Record of maximum shift of a host atom and defect formation energy for point defects in crystals that contain magnesium

This entry records the maximum shift of a host atom and defect formation energy of 19 point defects in crystals that contain magnesium. The values came from MACE-MPA-0 calculations run in MACE.

| crystal | crystal structure | defect | max. shift of a host atom (Å) | defect formation energy (eV) |
|---|---|---|---|---|
| MgSiO3 | R32 | Mg vacancy, cell of 39 atoms | 0.3 | 6.81 |
| Mg3ZnS4 | Cmmm | S vacancy (next to 4 Mg and 2 Zn), cell of 31 atoms | 0.8 | 3.14 |
| MgGeO3 | R-3 | O vacancy, cell of 39 atoms | 0.2 | 5.15 |
| MgZn2CdS4 | P3m1 | Zn vacancy (site 1 of 2), cell of 31 atoms | 0.1 | 3.50 |
| MgGa2GeN4 | Pmm2 | Ge-on-Ga antisite, cell of 32 atoms | 0.1 | 1.10 |
| MgZnO2 | P4/mmm | O vacancy (next to 4 Mg and 2 Zn), cell of 31 atoms | 0.3 | 6.14 |
| Mg2Cd2TeSe3 | Pmm2 | Cd-on-Te antisite, cell of 32 atoms | 0.6 | 2.79 |
| MgSnN2 | P3m1 | N vacancy (next to 1 Mg and 3 Sn), −2% biaxial strain in the (0001) plane, cell of 35 atoms | 0.2 | 1.32 |
| Mg4SiGeO8 | Ima2 | O vacancy (site 5 of 6), cell of 27 atoms | 0.1 | 6.89 |
| Mg2SeS | F-43m | S vacancy, cell of 31 atoms | 0.5 | 4.61 |
| Mg2Zn3O5 | Imm2 | O vacancy (site 1 of 3), cell of 29 atoms | 0.3 | 5.32 |
| Mg4Se3S | Pm | S vacancy, cell of 31 atoms | 0.4 | 4.55 |
| Mg6SO5 | P2/m | O vacancy (site 2 of 3), cell of 23 atoms | 0.1 | 6.82 |
| MgCuAs | P4/nmm | As vacancy, cell of 23 atoms | 0.1 | 1.87 |
| Li2Mg4NiPt | R-3m | Pt-on-Mg antisite (next to 4 Li, 1 Ni and 3 Pt), cell of 32 atoms | 0.3 | −0.25 |
| MgZn2Cd3O6 | P3m1 | O interstitial, cell of 37 atoms | 0.6 | 0.85 |
| Na2MgSiO4 | Pc | O vacancy (site 2 of 4), cell of 31 atoms | 0.2 | 6.24 |
| MgO | Pm-3n | Mg interstitial, cell of 25 atoms | 0.0 | 1.98 |
| MgZnCdO3 | Cm | Cd vacancy (site 2 of 2), cell of 35 atoms | 0.6 | 3.50 |

- The defect formation energy was highest for the O vacancy in Mg4SiGeO8 (6.89 eV) and lowest for the Pt-on-Mg antisite in Li2Mg4NiPt (−0.25 eV).
- Comparing the defect formation energy with the maximum shift of a host atom gave no clear pattern for this set.
- Averaged over the 3 crystals that contain silicon, the defect formation energy was 6.65 eV, against 3.27 eV for the rest.

The defects were neutral. Their energies were taken with atoms exchanged with the pure elements.